## Results: mean nearest-neighbour distance, formation energy and density of crystals that contain platinum

This page collects the mean nearest-neighbour distance, formation energy and density of 13 crystals that contain platinum, as calculated with SevenNet-l3i5 in SevenNet. The mean atomic mass is not a calculated result. It follows directly from the chemical formula.

| crystal | structure | mean nearest-neighbour distance (Å) | formation energy (eV/atom) | mean atomic mass (u) | density (g/cm³) |
|---|---|---|---|---|---|
| PtF4 | Fdd2 | 1.95 | −1.2649 | 54 | 6.6 |
| CoPtRuSi6 | Imm2 | 2.34 | −0.4694 | 58 | 6.6 |
| Co3PtSiGe3 | Pm | 2.35 | −0.3495 | 77 | 9.3 |
| Fe2Pt | P-3m1 | 2.45 | 0.1341 | 102 | 13.6 |
| BaPt2S3 | P4_12_12 | 2.48 | −1.0039 | 104 | 7.0 |
| V3Pt | Pm-3n | 2.48 | −0.4311 | 87 | 10.3 |
| MnFeNi9Pt | P4mm | 2.49 | −0.0823 | 70 | 10.2 |
| Al4Ni3Pt | P4/mmm | 2.53 | −0.7520 | 60 | 7.8 |
| Ni2Pt | Immm | 2.58 | −0.0800 | 104 | 13.7 |
| CuPt | R-3m | 2.67 | −0.1510 | 129 | 15.3 |
| HgPt6Sn | R-3m | 2.75 | −0.1026 | 186 | 18.2 |
| PtRh | R-3m | 2.76 | −0.0161 | 149 | 16.5 |
| Al2Pt9Ge | P-3m1 | 2.76 | −0.5617 | 157 | 17.1 |

Broadly speaking, crystals whose mean nearest-neighbour distance is larger mostly have a higher density too. Comparing Al4Ni3Pt and Fe2Pt shows an exception. The mean nearest-neighbour distance is larger for Al4Ni3Pt (2.53 Å) than for Fe2Pt (2.45 Å). The density, however, is lower for Al4Ni3Pt (7.8 g/cm³) than for Fe2Pt (13.6 g/cm³). The mean nearest-neighbour distance of Fe2Pt and of BaPt2S3 is nearly identical, at 2.45 Å and 2.48 Å, yet the density is 13.6 g/cm³ for Fe2Pt and 7.0 g/cm³ for BaPt2S3.